# Maximum zone-centre phonon frequency without LO shift and volume per atom of crystals of space group P3m1 that contain sulfur

This brief covers 15 crystals of space group P3m1 that contain sulfur. Their maximum zone-centre phonon frequency without LO shift and volume per atom were calculated with PET-MAD-S 1.6, run in UPET. Unlike the other columns, the mean atomic mass comes from the formula alone.

```
crystal     mean atomic mass (u)  max. phonon at Γ, no LO shift (cm⁻¹)  volume per atom (Å³)
HgPb2Te2S                    150                                214.77                 39.36
Cd2HgTe2S                    119                                242.31                 31.91
Hg2PbSeS2                    125                                265.28                 30.30
Cd2PbSeS2                     96                                286.04                 29.55
Ca2Zn2SeS3                    48                                363.81                 26.02
HgPb2SeS2                    126                                223.03                 25.70
Zn5HgTe3S3                    84                                320.61                 25.05
Zn2Cd3HgS6                    72                                337.43                 23.51
MgZn2Cd3S6                    57                                400.42                 22.93
LiInS2                        46                                409.79                 22.86
In2CS                         68                                549.73                 20.91
LiGaS2                        35                                457.96                 20.00
LiAlS2                        25                                582.11                 19.79
Zn6BeHgS8                     54                                611.67                 19.67
Zn2Be2SeS3                    40                                623.64                 17.72
```

Where the volume per atom is larger, the maximum zone-centre phonon frequency without LO shift is mostly lower. Hg2PbSeS2 and HgPb2SeS2 run against this: Hg2PbSeS2 has the larger volume per atom (30.30 Å³ against 25.70 Å³), yet its maximum zone-centre phonon frequency without LO shift is higher, 265.28 cm⁻¹ against 223.03 cm⁻¹. Of all the entries, Zn2Be2SeS3 has the highest maximum zone-centre phonon frequency without LO shift, at 623.64 cm⁻¹. The lowest maximum zone-centre phonon frequency without LO shift, 214.77 cm⁻¹, is found for HgPb2Te2S. Averaged over the 4 crystals that contain lead, the maximum zone-centre phonon frequency without LO shift is 247.28 cm⁻¹. The remaining crystals average 445.41 cm⁻¹. With one element replaced by the next one down its group each time, the maximum zone-centre phonon frequency without LO shift falls throughout: LiAlS2 582.11 cm⁻¹, LiGaS2 457.96 cm⁻¹, LiInS2 409.79 cm⁻¹.